### Table of density of states near the Fermi level and volume per atom for crystals of space group Fm-3m

Using VASP 6.6.1 with PBEsol, we computed density of states near the Fermi level and volume per atom for 15 crystals of space group Fm-3m. The values follow.

```json
[
  {"crystal": "Rb2NbCl6", "DOS within 0.2 eV of the Fermi level (states/eV per atom)": 0.87, "volume per atom (Å³)": 27.2},
  {"crystal": "Cs2DyCuCl6", "DOS within 0.2 eV of the Fermi level (states/eV per atom)": 0.77, "volume per atom (Å³)": 27.0},
  {"crystal": "ZnHg3", "DOS within 0.2 eV of the Fermi level (states/eV per atom)": 0.29, "volume per atom (Å³)": 21.6},
  {"crystal": "CdAu3", "DOS within 0.2 eV of the Fermi level (states/eV per atom)": 0.27, "volume per atom (Å³)": 17.6},
  {"crystal": "LiPd7", "DOS within 0.2 eV of the Fermi level (states/eV per atom)": 1.47, "volume per atom (Å³)": 14.2},
  {"crystal": "TiPb2BiO6", "DOS within 0.2 eV of the Fermi level (states/eV per atom)": 0.20, "volume per atom (Å³)": 14.0},
  {"crystal": "Fe3Pb", "DOS within 0.2 eV of the Fermi level (states/eV per atom)": 0.86, "volume per atom (Å³)": 13.7},
  {"crystal": "LiW2O6", "DOS within 0.2 eV of the Fermi level (states/eV per atom)": 0.14, "volume per atom (Å³)": 12.5},
  {"crystal": "Ni3Sn", "DOS within 0.2 eV of the Fermi level (states/eV per atom)": 0.67, "volume per atom (Å³)": 12.5},
  {"crystal": "Co3Pd", "DOS within 0.2 eV of the Fermi level (states/eV per atom)": 1.12, "volume per atom (Å³)": 11.8},
  {"crystal": "CaLaNi2C6", "DOS within 0.2 eV of the Fermi level (states/eV per atom)": 0.88, "volume per atom (Å³)": 11.6},
  {"crystal": "Ni7Sb", "DOS within 0.2 eV of the Fermi level (states/eV per atom)": 1.39, "volume per atom (Å³)": 11.4},
  {"crystal": "La2CrNiO6", "DOS within 0.2 eV of the Fermi level (states/eV per atom)": 0.64, "volume per atom (Å³)": 11.2},
  {"crystal": "Ni7Pd", "DOS within 0.2 eV of the Fermi level (states/eV per atom)": 1.62, "volume per atom (Å³)": 11.0},
  {"crystal": "AlFeBi2O6", "DOS within 0.2 eV of the Fermi level (states/eV per atom)": 0.39, "volume per atom (Å³)": 10.6}
]
```

With 27.2 Å³, Rb2NbCl6 tops the table in volume per atom. At the bottom is AlFeBi2O6, with 10.6 Å³. The density of states near the Fermi level and the volume per atom show no clear relation in this table. For the 5 entries that contain nickel, the mean volume per atom comes to 11.5 Å³, compared with 17.0 Å³ for the rest. Rb2NbCl6 and CaLaNi2C6 have nearly the same density of states near the Fermi level (0.87 states/eV per atom, 0.88 states/eV per atom) but clearly different volumes per atom (27.2 Å³, 11.6 Å³).